## Calculated density of states near the Fermi level and volume per atom for crystals that contain phosphorus

This entry covers 11 crystals that contain phosphorus. Their density of states near the Fermi level and volume per atom come from PBE+D3(BJ) calculations run in GPAW 26.7.0.

```
crystal,structure,DOS within 0.2 eV of the Fermi level (states/eV per atom),volume per atom (Å³)
TaFeP2Cl2,P-6m2,0.445,16.600
GaP,WC type,0.412,17.199
NiPS3,C2/m,0.276,17.683
TaFeP2Br2,P-6m2,0.531,18.072
MgMnPCl,R3m,0.611,18.877
MoPI,P-6m2,0.711,19.887
TaFeP2I2,P-6m2,0.611,20.652
PtPI,P3m1,0.427,21.228
TaSbP2Cl2,P-6m2,0.606,22.958
SbAs2PI2,P-6m2,0.553,24.619
ScTl2AsP2,P-6m2,0.269,27.877
```

Knowing the volume per atom of a crystal in this table tells you little about its density of states near the Fermi level. The density of states near the Fermi level ranges from 0.269 states/eV per atom for ScTl2AsP2 up to 0.711 states/eV per atom for MoPI.